Calculated density of states near the Fermi level and work function of films that contain niobium

Below are 13 films that contain niobium with their density of states near the Fermi level and work function, each calculated with WC using SIESTA. All calculations start from structures relaxed with r2SCAN.

```
crystal        crystal structure    film  DOS within 0.2 eV of the Fermi level (states/eV per atom)  work function (eV)
NbN(10-10)             NiAs type   5.0 Å                                                        0.6                 4.1
ZrTiNbN3(010)               Imm2   4.4 Å                                                        0.5                 2.4
NbW8(100)                 I4/mmm  19.0 Å                                                        0.6                 3.8
Nb2Cr2CN(110)               P4mm   8.6 Å                                                        0.6                 4.0
NbMo(110)              CsCl type  11.3 Å                                                        0.8                 4.2
Nb8Ru(101)                I4/mmm  12.3 Å                                                        0.9                 3.2
NbWGe4(100)                 C2/m  12.5 Å                                                        0.6                 4.2
TaNbC2(11-20)               R-3m   7.9 Å                                                        0.5                 3.7
TaNb2Al9(001)               Immm  11.5 Å                                                        0.4                 4.1
TiNbAl6(010)                C2/m   9.5 Å                                                        0.6                 4.1
Nb2AsP(010)                 Imm2   8.5 Å                                                        0.7                 4.4
NbVO4(110)                I4_1md   9.4 Å                                                        0.4                 5.1
HfTaNbC3(010)               Imm2   9.0 Å                                                        0.2                 3.4
```

Of all the crystals listed, NbVO4(110) has the largest work function (5.1 eV) and ZrTiNbN3(010) the smallest (2.4 eV). Sorting the crystals by work function does not put them in any recognizable order of density of states near the Fermi level.